# Computed values for zinc-doped crystals that contain arsenic: substitution energy and change in volume per atom

Below, 8 zinc-doped crystals that contain arsenic are compared by their substitution energy and change in volume per atom, each calculated with PBEsol as implemented in the unnamed plane-wave code.

| crystal | crystal structure | defect | substitution energy (eV) | change in volume (%) |
|---|---|---|---|---|
| HfMoAs4 | Cm | Zn-doped, cell of 36 atoms | 1.1 | -0.089 |
| Ga4AsP3 | Amm2 | Zn-doped, cell of 32 atoms | 0.8 | -0.315 |
| Ga2In6As7P | Pm | Zn-doped, cell of 32 atoms | 0.7 | -0.480 |
| In7As6P | R3 | Zn-doped, cell of 28 atoms | 0.6 | -2.041 |
| Ga5InAs6 | P3m1 | Zn-doped, cell of 48 atoms | 0.5 | -0.539 |
| Al2In5Sb3As4 | R3m | Zn-doped, cell of 42 atoms | 0.5 | -0.457 |
| AlGaIn2As2P2 | Cm | Zn-doped, cell of 32 atoms | 0.3 | -1.807 |
| GaInBiAs | R3m | Zn-doped, cell of 28 atoms | 0.2 | -2.003 |

Broadly, crystals with a higher substitution energy also tend to have a larger change in volume per atom. Not every crystal follows this pattern. Compare Zn-doped In7As6P and Zn-doped AlGaIn2As2P2, whose substitution energy values are 0.6 eV and 0.3 eV, respectively. Although the substitution energy of Zn-doped In7As6P is higher, its change in volume per atom (-2.041 %) is smaller than that of Zn-doped AlGaIn2As2P2 (-1.807 %). The change in volume per atom spans from -2.041 % for Zn-doped In7As6P up to -0.089 % for Zn-doped HfMoAs4.